# Table: band gap and lattice parameter a for crystals of space group Fm-3m that contain oxygen

Below are 7 crystals of space group Fm-3m that contain oxygen with their band gap and lattice parameter a, as calculated in the unnamed code with r2SCAN+rVV10. Keep in mind that the mean atomic mass is worked out from the formula alone.

| crystal | band gap (eV) | mean atomic mass (u) | a (Å) |
|---|---|---|---|
| Ba2LaTaO6 | 4.1 | 69 | 8.669 |
| Ba2TaBiO6 | 2.9 | 76 | 8.577 |
| Sr2HfPbO6 | 3.3 | 66 | 8.313 |
| Sr2HfSnO6 | 4.9 | 57 | 8.153 |
| Ba2TaGaO6 | 4.5 | 62 | 8.037 |
| Sr2TiSnO6 | 3.6 | 44 | 7.947 |
| Sr2HfGeO6 | 5.4 | 52 | 7.877 |

The largest lattice parameter a in the table belongs to Ba2LaTaO6 (8.669 Å), the smallest lattice parameter a to Sr2HfGeO6 (7.877 Å). On the whole, the lattice parameter a and the mean atomic mass go up together: a larger lattice parameter a tends to come with a higher mean atomic mass. The trend breaks for Ba2LaTaO6 and Ba2TaBiO6. Ba2LaTaO6 has a lattice parameter a of 8.669 Å and Ba2TaBiO6 one of 8.577 Å, yet the mean atomic mass is 69 u for Ba2LaTaO6 and 76 u for Ba2TaBiO6, so lower for Ba2LaTaO6.